### Comparison of crystals of space group Fm-3m by bulk modulus and mean nearest-neighbour distance

Below are the bulk modulus and mean nearest-neighbour distance of 9 crystals of space group Fm-3m, obtained from PBEsol calculations in VASP 6.6.1.

| crystal | bulk modulus (GPa) | mean nearest-neighbour distance (Å) |
|---|---|---|
| CsRb3 | 2.7 | 4.9058 |
| Cs2InSbBr6 | 18.9 | 3.0667 |
| Nb3In | 167.8 | 2.8727 |
| HfTaIr6 | 335.6 | 2.7589 |
| TiRh7 | 278.9 | 2.6786 |
| Ni7Sb | 207.3 | 2.5286 |
| Cs2PtF6 | 17.1 | 2.2265 |
| NaTi2BiO6 | 192.2 | 2.0869 |
| Ba2SbPO6 | 153.4 | 2.0316 |

- The lowest bulk modulus, 2.7 GPa, belongs to CsRb3, and the highest, 335.6 GPa, to HfTaIr6.
- The mean nearest-neighbour distance and the bulk modulus show no clear relation in this table.
- Of the crystals listed, 3 contain caesium. Their bulk modulus averages 12.9 GPa, that of the others 222.5 GPa.